Each row of the table is one of 10 tellurium vacancies. The columns give the maximum shift of a host atom, outward shift of the neighbours and defect formation energy. These are results of PET-OMat-S calculations in UPET 0.3.1.

```
crystal      crystal structure                                                                                 defect  max. shift of a host atom (Å)  mean outward shift of neighbours (Å)  defect formation energy (eV)
MgCd3Te4                  P3m1                                             Te vacancy (site 2 of 4), cell of 31 atoms                          1.370                                -0.054                           2.4
Cs2Te3                  Cmc2_1                                             Te vacancy (5-fold site), cell of 29 atoms                          1.064                                 0.375                           0.0
Mg3ZnTe2S2                Cmm2                                                           Te vacancy, cell of 31 atoms                          0.926                                -0.202                           3.0
BaTiTe2H2                 Pmm2  Te vacancy (10-fold site), +0.75% biaxial strain in the (100) plane, cell of 23 atoms                          0.910                                -0.182                           1.3
Sn3Te2S                  P-3m1                                                           Te vacancy, cell of 23 atoms                          0.555                                -0.189                           1.6
Mg2Zn3Te4Se                R3m                                             Te vacancy (site 4 of 4), cell of 29 atoms                          0.475                                -0.272                           3.1
SnPbTeS                    R3m                                                           Te vacancy, cell of 27 atoms                          0.459                                -0.062                           1.7
AlInTeC                    R3m                                                           Te vacancy, cell of 27 atoms                          0.381                                -0.169                          -1.1
CsTeSeO6                  Imma                                                           Te vacancy, cell of 35 atoms                          0.313                                 0.119                           7.7
Ti5Te4                    I4/m                                                           Te vacancy, cell of 26 atoms                          0.181                                -0.061                           3.6
```

In this table the maximum shift of a host atom and the outward shift of the neighbours show no clear relation. The Te vacancy in Cs2Te3 has the largest outward shift of the neighbours, with 0.375 Å. The Te vacancy in Mg2Zn3Te4Se has the smallest, with -0.272 Å. The defects are neutral. Their energies are for atoms exchanged with the pure elements.